Densities of states near the Fermi level of crystals of two elements

This report covers 13 crystals of two elements. Their densities of states near the Fermi level were obtained from RPBE calculations carried out with SIESTA. We did not relax the structures with the same method. They had been relaxed with PBEsol before these calculations. We list the mean atomic mass as well, but it is fixed by the formula and not computed in these runs.

```json
[
  {"crystal": "NiS (R3m)", "mean atomic mass (u)": 45.4, "DOS within 0.2 eV of the Fermi level (states/eV per atom)": 0.466},
  {"crystal": "TiAg (P4/nmm)", "mean atomic mass (u)": 77.9, "DOS within 0.2 eV of the Fermi level (states/eV per atom)": 0.442},
  {"crystal": "Ta6Mo (C2/m)", "mean atomic mass (u)": 168.8, "DOS within 0.2 eV of the Fermi level (states/eV per atom)": 1.077},
  {"crystal": "NbAl2 (P6_222)", "mean atomic mass (u)": 49.0, "DOS within 0.2 eV of the Fermi level (states/eV per atom)": 0.794},
  {"crystal": "MoN (NiAs type)", "mean atomic mass (u)": 55.0, "DOS within 0.2 eV of the Fermi level (states/eV per atom)": 0.469},
  {"crystal": "ZrNb3 (Cmmm)", "mean atomic mass (u)": 92.5, "DOS within 0.2 eV of the Fermi level (states/eV per atom)": 1.584},
  {"crystal": "Ti2Mo3 (C2/m)", "mean atomic mass (u)": 76.7, "DOS within 0.2 eV of the Fermi level (states/eV per atom)": 1.014},
  {"crystal": "Ti2O3 (P-3m1)", "mean atomic mass (u)": 28.7, "DOS within 0.2 eV of the Fermi level (states/eV per atom)": 0.424},
  {"crystal": "NiSi (Pnma)", "mean atomic mass (u)": 43.4, "DOS within 0.2 eV of the Fermi level (states/eV per atom)": 0.261},
  {"crystal": "TiNi (CsCl type)", "mean atomic mass (u)": 53.3, "DOS within 0.2 eV of the Fermi level (states/eV per atom)": 1.355},
  {"crystal": "GaNi (CsCl type)", "mean atomic mass (u)": 64.2, "DOS within 0.2 eV of the Fermi level (states/eV per atom)": 0.431},
  {"crystal": "Mo2N (R-3m)", "mean atomic mass (u)": 68.6, "DOS within 0.2 eV of the Fermi level (states/eV per atom)": 0.564},
  {"crystal": "ScN (rock salt)", "mean atomic mass (u)": 29.5, "DOS within 0.2 eV of the Fermi level (states/eV per atom)": 0.021}
]
```

Most crystals with a higher mean atomic mass also show a higher density of states near the Fermi level, but this holds as a tendency rather than a rule. The tendency does not hold for TiAg and TiNi. The mean atomic mass of TiAg is higher, 77.9 u compared with 53.3 u, but its density of states near the Fermi level, 0.442 states/eV per atom, is lower than that of TiNi, 1.355 states/eV per atom. A further exception is GaNi compared with NbAl2: GaNi has the higher mean atomic mass (64.2 u against 49.0 u), yet its density of states near the Fermi level is lower (0.431 states/eV per atom against 0.794 states/eV per atom). If we split the table into the 3 crystals that contain nitrogen and the rest, the mean density of states near the Fermi level comes out at 0.351 states/eV per atom and 0.785 states/eV per atom respectively. Sorted from the highest density of states near the Fermi level to the lowest density of states near the Fermi level, the list starts with ZrNb3 at 1.584 states/eV per atom and ends with ScN at 0.021 states/eV per atom.